For 19 point defects in crystals that contain tellurium, we calculated the defect formation energy and outward shift of the neighbours with MACE-MPA-0 in MACE, and the results are collected below.

\begin{tabular}{lrrrr}
\hline
crystal & crystal structure & defect & defect formation energy (eV) & mean outward shift of neighbours (Å) \\
\hline
HfTeSe & – & Se vacancy, sheet, cell of 35 atoms & 3.097 & 0.332 \\
WTeSe & – & W-on-Se antisite, sheet, cell of 36 atoms & 4.290 & 0.214 \\
FeTe & NiAs type & Te vacancy, cell of 31 atoms & 1.991 & 0.112 \\
ScGeSbTe4 & – & Te-on-Sb antisite, sheet, cell of 28 atoms & -0.700 & 0.108 \\
In4Te3O3 & Cm & In vacancy (site 3 of 4), cell of 29 atoms & 1.574 & 0.097 \\
CdPbTe2 & R-3m & Pb vacancy, cell of 27 atoms & 1.450 & 0.090 \\
InBi2SbTe6 & – & Te vacancy (site 6 of 6), sheet, cell of 19 atoms & 0.842 & 0.023 \\
TeSO6 & R-3 & S vacancy, cell of 31 atoms & 9.114 & 0.022 \\
PbTe & I4/mmm & Pb vacancy, +1\% biaxial strain in the (001) plane, cell of 31 atoms & 1.567 & 0.000 \\
SnPbTe2 & R-3m & Pb-on-Te antisite, cell of 28 atoms & 1.557 & -0.025 \\
SnTe & R-3m & Sn-on-Te antisite, +0.75\% biaxial strain in the (0001) plane, cell of 32 atoms & 1.775 & -0.084 \\
CaTeO4 & I4\_1/a & O vacancy, cell of 23 atoms & 1.089 & -0.123 \\
MgTe & wurtzite & Mg vacancy, −0.75\% biaxial strain in the (0001) plane, cell of 35 atoms & 2.166 & -0.136 \\
Zn2TeSe & Cm & Se-on-Te antisite, −1.5\% biaxial strain in the (11-20) plane, cell of 32 atoms & -0.601 & -0.136 \\
ZrGeTe4 & Cmc2\_1 & Te vacancy (site 1 of 4), cell of 35 atoms & 0.744 & -0.170 \\
ZnCd4Te3S2 & R3m & Cd vacancy (next to 1 S and 3 Te), cell of 29 atoms & 1.826 & -0.266 \\
Ga7Te10 & R32 & Te vacancy (site 2 of 5), cell of 33 atoms & 1.237 & -0.276 \\
CdTe & wurtzite & Te vacancy, cell of 35 atoms & 1.626 & -0.372 \\
ScTe & P6\_3/mmc & Te vacancy (site 2 of 2), cell of 31 atoms & 2.930 & -0.418 \\
\hline
\end{tabular}

Set against each other, the outward shift of the neighbours and the defect formation energy of these crystals show no clear connection. Of all the entries, the Se vacancy in HfTeSe comes out with the largest outward shift of the neighbours (0.332 Å) and the Te vacancy in ScTe with the smallest outward shift of the neighbours (-0.418 Å). Of the crystals in the table, 3 contain selenium. Their mean outward shift of the neighbours is 0.137 Å, while that of the others is -0.089 Å.